Crystals of three elements: band gap, bulk modulus and minimum optical phonon frequency

Here are 14 crystals of three elements. The band gap, bulk modulus and minimum optical phonon frequency in each row come from vdW-DF-cx calculations run in SIESTA.

```
crystal,band gap (eV),bulk modulus (GPa),min. optical phonon at Γ (cm⁻¹)
InWO4 (Cmmm),0.000,189.0,71.4
AgAuPd2 (C2/m),0.000,163.8,83.6
CsCdSb (P4/nmm),0.000,21.4,32.3
Zn2IN (P3m1),0.266,52.2,35.1
GaInS2 (P6_3mc),0.955,34.1,20.7
CaZnTe2 (R-3m),0.516,51.2,69.2
Li2InNi (F-43m),0.000,62.3,155.3
NaLi2As (Heusler),1.203,31.2,143.6
ScPdAs (half-Heusler),0.475,110.4,189.9
GaInS2 (P-6m2),0.994,35.3,19.1
Ta2VMn (P2/m),0.000,219.1,118.6
Zn2NiCu (Pmmm),0.000,151.1,151.6
K5ICl4 (R-3m),3.825,16.2,39.8
MgHgS2 (R3m),0.845,56.9,46.2
```

Crystals with a higher bulk modulus mostly have a smaller band gap. Compare MgHgS2 and CsCdSb. The bulk modulus of MgHgS2 is higher, 56.9 GPa against 21.4 GPa, but its band gap is larger: 0.845 eV against 0.000 eV. The bulk modulus ranges from 16.2 GPa for K5ICl4 up to 219.1 GPa for Ta2VMn.